Electron–phonon coupling constant and Drude plasma energy for a set of crystals that contain boron

For 14 crystals that contain boron, I calculated the electron–phonon coupling constant and Drude plasma energy with PBEsol in the unnamed code. The results are in the table below.

| crystal | electron–phonon coupling λ | Drude plasma energy (eV) |
|---|---|---|
| ScRh3B (Pm-3m) | 0.287 | 3.8 |
| YRh3B (Pm-3m) | 0.249 | 3.8 |
| Sc2BC2 (I4/mmm) | 0.290 | 4.0 |
| CoW2B2 (Immm) | 0.316 | 4.4 |
| OsB2 (Pmmn) | 0.465 | 4.6 |
| HfB (Cmcm) | 0.363 | 4.9 |
| YB2 (P6/mmm) | 0.381 | 5.3 |
| Pt2B (Pnnm) | 0.365 | 5.6 |
| MoB2 (R-3m) | 0.377 | 6.2 |
| WB2 (R-3m) | 0.477 | 6.7 |
| ZrB (rock salt) | 0.447 | 6.8 |
| MoB (Cmcm) | 0.560 | 6.9 |
| WB (Cmcm) | 0.673 | 7.4 |
| NbB2 (P6/mmm) | 0.686 | 8.5 |

The Drude plasma energy and the electron–phonon coupling constant tend to rise together: crystals with a higher Drude plasma energy mostly show a larger electron–phonon coupling constant. For Pt2B and OsB2 the tendency is reversed. The Drude plasma energy is 5.6 eV for Pt2B and 4.6 eV for OsB2, while the electron–phonon coupling constant is 0.365 and 0.465, so that the electron–phonon coupling constant of Pt2B is smaller despite its higher Drude plasma energy.